## Volume per atom, Fermi velocity and lattice parameter c for a set of crystals of the WC type

r2SCAN calculations in VASP give the volume per atom, Fermi velocity and lattice parameter c of the 9 crystals of the WC type listed here.

| crystal | volume per atom (Å³) | mean Fermi velocity (×10⁵ m/s) | c (Å) |
|---|---|---|---|
| YNb | 23.7 | 2.9 | 5.2694 |
| NiMo | 13.2 | 4.5 | 4.2764 |
| PtMo | 15.3 | 5.9 | 4.5123 |
| AlNi | 12.2 | 6.5 | 3.7889 |
| BeAl | 12.6 | 12.4 | 4.0503 |
| NbAs | 17.6 | 3.7 | 3.4584 |
| MoSb | 19.8 | 5.6 | 3.5710 |
| NbS | 15.6 | 5.8 | 3.3116 |
| CuPt | 13.7 | 8.1 | 4.2995 |

- The volume per atom is largest for YNb and smallest for AlNi, at 23.7 Å³ and 12.2 Å³.
- A larger volume per atom tends to go with a lower Fermi velocity.
- PtMo and NiMo run against this: PtMo has the larger volume per atom (15.3 Å³ against 13.2 Å³), yet its Fermi velocity is higher (5.9 ×10⁵ m/s against 4.5 ×10⁵ m/s).
- The 3 crystals that contain niobium have a mean volume per atom of 19.0 Å³, the others one of 14.5 Å³.